Computed mean nearest-neighbour distance, surface energy and work function for a set of films with (010) faces

Using the unnamed code with PBEsol, I calculated the mean nearest-neighbour distance, surface energy and work function of 8 films with (010) faces, and these are the values.

| crystal | crystal structure | film | mean nearest-neighbour distance (Å) | surface energy (J/m²) | work function (eV) |
|---|---|---|---|---|---|
| NbNiO4(010) | P2/c | 10.9 Å | 1.881 | 1.3 | 7.4 |
| HfVO4(010) | Cmmm | 6.6 Å | 1.901 | 0.5 | 5.0 |
| NiPdSi2(010) | Pmn2_1 | 16.1 Å | 2.330 | 1.9 | 4.8 |
| Pt2SiGe(010) | P2_1/m | 7.3 Å | 2.395 | 1.5 | 4.8 |
| AlCu3(010) | P2_1/m | 4.0 Å | 2.459 | 1.8 | 4.5 |
| TiTaSi2(010) | Pmc2_1 | 5.0 Å | 2.485 | 2.8 | 4.5 |
| CoNiB(010) | Ima2 | 7.4 Å | 1.991 | 3.3 | 4.4 |
| Zr4CN3(010) | C2/m | 4.8 Å | 2.114 | 2.9 | 3.5 |

The surface energy and the work function tend to run against each other: a higher surface energy mostly comes with a smaller work function. This does not hold for NbNiO4(010) and HfVO4(010). With 1.3 J/m² against 0.5 J/m², NbNiO4(010) has the higher surface energy, yet its work function is larger: 7.4 eV against 5.0 eV.